## Results for crystals that contain oxygen: density and mean nearest-neighbour distance

The table lists density and mean nearest-neighbour distance for 7 crystals that contain oxygen, calculated with BKS in LAMMPS. Mean atomic masses are derived from the formulas, not from the calculations.

| crystal | structure | density (g/cm³) | mean nearest-neighbour distance (Å) | mean atomic mass (u) |
|---|---|---|---|---|
| SiO2 | Pa-3 | 4.67 | 1.799 | 20.03 |
| SiO2 | C2 | 1.89 | 1.598 | 20.03 |
| SiO2 | C222_1 | 2.25 | 1.599 | 20.03 |
| SiO2 | rutile | 4.36 | 1.754 | 20.03 |
| SiO2 | Fddd | 2.42 | 1.599 | 20.03 |
| SiO2 | Fd-3m | 1.96 | 1.604 | 20.03 |
| SiO2 | P6_222 | 2.41 | 1.600 | 20.03 |

A higher density mostly goes with a larger mean nearest-neighbour distance in this table. SiO2 (Fddd) and SiO2 (Fd-3m) do not follow this tendency. SiO2 (Fddd) has the higher density (2.42 g/cm³ against 1.96 g/cm³), but its mean nearest-neighbour distance is smaller (1.599 Å against 1.604 Å).